Crystals of space group C2/m: computed maximum atomic spin moment and band gap on the k-point mesh

Below are the maximum atomic spin moment and band gap on the k-point mesh of 11 crystals of space group C2/m. These were computed, not measured. We used r2SCAN as run in VASP. A prior relaxation with PBE+U supplied the crystal structures. Zero stands for any gap under 0.1 eV. No calculation was needed for the mean atomic mass. The formula fixed it.

```
crystal,mean atomic mass (u),max. spin moment of an atom (μB),gap on the k-point mesh (eV)
CoNi3Ag4O8,49.7,1.4,0.0
NiWBiO6,60.8,1.6,0.0
Sr3Ti4Mn2O15,33.5,2.9,0.0
SrMn2CoO6,35.2,3.4,0.0
Fe6PtO8,43.9,3.6,0.4
K4FeO3,32.5,3.5,0.6
Cs2NaMnF6,45.8,3.7,0.8
KNaCoF5,27.0,3.2,1.2
Na3Fe2BiO6,40.5,4.1,1.6
RbLiFeO2,36.1,3.5,1.8
RbLiMnO2,35.9,4.3,2.0
```

A larger maximum atomic spin moment generally went with a larger band gap on the k-point mesh. This was a tendency, not a strict rule. The tendency failed for Fe6PtO8 and KNaCoF5. Fe6PtO8 had a larger maximum atomic spin moment (3.6 μB against 3.2 μB). But its band gap on the k-point mesh of 0.4 eV was smaller than the 1.2 eV of KNaCoF5. Cs2NaMnF6 and RbLiFeO2 also broke the trend. The maximum atomic spin moment of Cs2NaMnF6 was 3.7 μB, and that of RbLiFeO2 was 3.5 μB. So Cs2NaMnF6 had the larger maximum atomic spin moment. Even so, its band gap on the k-point mesh of 0.8 eV was smaller than the 1.8 eV of RbLiFeO2. These calculations did not show whether every crystal here can be made. Some exist only on paper.